Using GPAW 26.7.0 with RPBE, the electron affinity, ionisation energy and band gap of 11 films with (11-20) faces were calculated, and they are listed in the following table. The calculations used crystal structures that had been relaxed beforehand with PBEsol.

```
crystal,crystal structure,film,electron affinity (eV),ionisation energy (eV),band gap (eV)
GaAlN2(11-20),P3m1,9.4 Å,3.236,5.68,2.45
MgZnSe2(11-20),R3m,6.1 Å,3.307,5.72,2.42
Zn4TeS3(11-20),P3m1,5.9 Å,3.231,5.59,2.36
Sc2Al5Ga3N10(11-20),–,"8 Å, Sc at the surface",1.936,4.24,2.31
MgCd2O3(11-20),P3m1,3.4 Å,3.619,5.46,1.84
Zn3Te2Se(11-20),P3m1,6.3 Å,3.414,5.22,1.81
CdSe(11-20),wurtzite,10.8 Å,4.111,5.67,1.56
Ca2IN(11-20),R-3m,7.5 Å,1.984,3.29,1.31
Ga2Te3(11-20),R-3m,4.1 Å,3.838,4.97,1.13
TiSiC2(11-20),P3m1,6.5 Å,3.247,4.11,0.87
In2SbP(11-20),R3m,6.6 Å,4.257,4.63,0.38
```

Crystals with a larger band gap mostly have a higher ionisation energy as well. Sc2Al5Ga3N10(11-20) goes against this tendency: its band gap is larger than that of CdSe(11-20) (2.31 eV against 1.56 eV), yet its ionisation energy is lower (4.24 eV against 5.67 eV). For the 3 crystals that contain zinc, the mean band gap comes to 2.20 eV. The remaining crystals have a mean of 1.48 eV.